Results for crystals of space group P4/mmm (median optical transition energy and reflectance at 589 nm)

I calculated the median optical transition energy and reflectance at 589 nm of 8 crystals of space group P4/mmm with r2SCAN (shifted to the G0W0@r2SCAN gap), using VASP, and the values are collected in the table below.

```
crystal    median optical transition energy (eV)  reflectance at 589 nm (%)
ZrTiPb2O6                                  7.169                       19.0
Ba2ZrTiO6                                  9.440                       14.0
Ba2HfTiO6                                  9.664                       13.7
Sr2ZrTiO6                                  9.375                       12.6
Ca2ZrTiO6                                  8.969                       12.3
Ba2ZrHfO6                                 10.574                       11.6
SrCaZr2O6                                 10.174                       10.6
SrCaSn2O6                                 10.993                        9.0
```

The spread in reflectance at 589 nm is set by ZrTiPb2O6, at 19.0 %, and SrCaSn2O6, at 9.0 %. I see a general trend: a higher median optical transition energy usually comes with a lower reflectance at 589 nm. I'd point out Ba2ZrTiO6 and Ca2ZrTiO6 as a counterexample. Ba2ZrTiO6 has a median optical transition energy of 9.440 eV and Ca2ZrTiO6 one of 8.969 eV, while their reflectances at 589 nm are 14.0 % and 12.3 %, so the reflectance at 589 nm of Ba2ZrTiO6 is higher. Among the 5 crystals that contain titanium, the mean reflectance at 589 nm is 14.3 %, compared with 10.4 % for the remaining ones. When only one element is replaced by the next one down its group, I see the reflectance at 589 nm increase each time: Ca2ZrTiO6 12.3 %, Sr2ZrTiO6 12.6 %, Ba2ZrTiO6 14.0 %.